This page collects 13 crystals of space group Pm-3m together with their mean nearest-neighbour distance, density and formation energy, which we calculated with PBEsol using GPAW 26.7.0. Unlike the other columns, the mean atomic mass comes straight from the formula rather than from the calculations.

```
crystal   mean atomic mass (u)  mean nearest-neighbour distance (Å)  density (g/cm³)  formation energy (eV/atom)
Hg4Se3S                    134                                 2.82            9.954                      −0.120
ZnPb3Se4                   125                                 2.97            7.963                      −0.395
ZnCd3Te4                   114                                 2.96            7.335                      −0.211
Ca3SnTe4                    94                                 3.16            4.952                      −1.286
In4As3N                     87                                 2.73            7.116                       0.270
HfCo3C                      73                                 2.06           11.139                      −0.286
In4AsN3                     72                                 2.48            7.817                       0.502
Ge4TeS3                     64                                 2.75            5.106                      −0.157
InFe3C                      59                                 2.07            8.735                      −0.001
Nb4C3N                      53                                 2.21            8.074                      −0.788
Zr4C3N                      52                                 2.32            6.918                      −1.243
MgZn3S4                     44                                 2.53            4.467                      −0.786
NaLi3H4                      6                                 2.13            1.030                      −0.330
```

Looking at the mean nearest-neighbour distance, the values span from 2.06 Å for HfCo3C to 3.16 Å for Ca3SnTe4. Sorting the table by mean nearest-neighbour distance shows the mean atomic mass mostly rising with it, so crystals with a larger mean nearest-neighbour distance usually have a higher mean atomic mass. MgZn3S4 and HfCo3C break the pattern: MgZn3S4 has the larger mean nearest-neighbour distance of the two (2.53 Å versus 2.06 Å), and still its mean atomic mass (44 u) is lower than that of HfCo3C (73 u).